Table of effective electron mass, mean nearest-neighbour distance and formation energy: crystals that contain oxygen

For 18 crystals that contain oxygen, the effective electron mass, mean nearest-neighbour distance and formation energy were calculated with revPBE, using SIESTA 5.4.2. The values are collected below.

```
crystal              electron mass (mₑ)  mean nearest-neighbour distance (Å)  formation energy (eV/atom)
LuYTa2O8 (P2)                     2.181                               1.9914                       -3.17
Si3SnO8 (R3m)                     1.198                               1.6526                       -2.08
Zr3SiO8 (Immm)                    1.051                               1.9447                       -2.96
HfSiSnO6 (P222_1)                 0.813                               1.7856                       -2.23
Ti2SiPb3O9 (P4/mmm)               0.659                               2.0806                       -2.11
RbZr2InO6 (I-42m)                 0.448                               2.2135                       -2.46
ScGaO3 (R32)                      0.414                               2.0311                       -2.51
KNaTaNbO6 (Pmmm)                  0.408                               2.1762                       -2.50
Ca4ZnO5 (I4/m)                    0.395                               2.3312                       -2.59
Zr2GeSnO8 (I-42m)                 0.391                               1.9861                       -2.39
InPN2O (Cm)                       0.376                               1.7507                       -0.40
CdSi2PbO7 (C2)                    0.351                               1.7643                       -1.70
LiBiO3 (R-3)                      0.350                               2.1717                       -1.00
Li2WGeO6 (P4/m)                   0.305                               2.0038                       -1.84
ScGa3O6 (R3)                      0.298                               1.9875                       -2.07
AlGaO3 (R32)                      0.293                               1.9277                       -2.22
AlGaIn2O6 (R3)                    0.202                               1.9953                       -1.77
GaInO3 (R32)                      0.147                               2.0804                       -1.48
```

- No crystal here has a formation energy above that of InPN2O, which is -0.40 eV/atom, and none has one below that of LuYTa2O8, which is -3.17 eV/atom.
- As a tendency, the crystals with the higher formation energies are those with the smaller effective electron masses, with some exceptions.
- Compare Si3SnO8 and Ca4ZnO5: the formation energy is -2.08 eV/atom for Si3SnO8 and -2.59 eV/atom for Ca4ZnO5, while the effective electron mass is 1.198 mₑ and 0.395 mₑ. So here the higher formation energy goes with the larger effective electron mass.
- Taking only the 4 crystals that contain indium, the mean formation energy comes to -1.53 eV/atom, against -2.24 eV/atom for the remaining ones.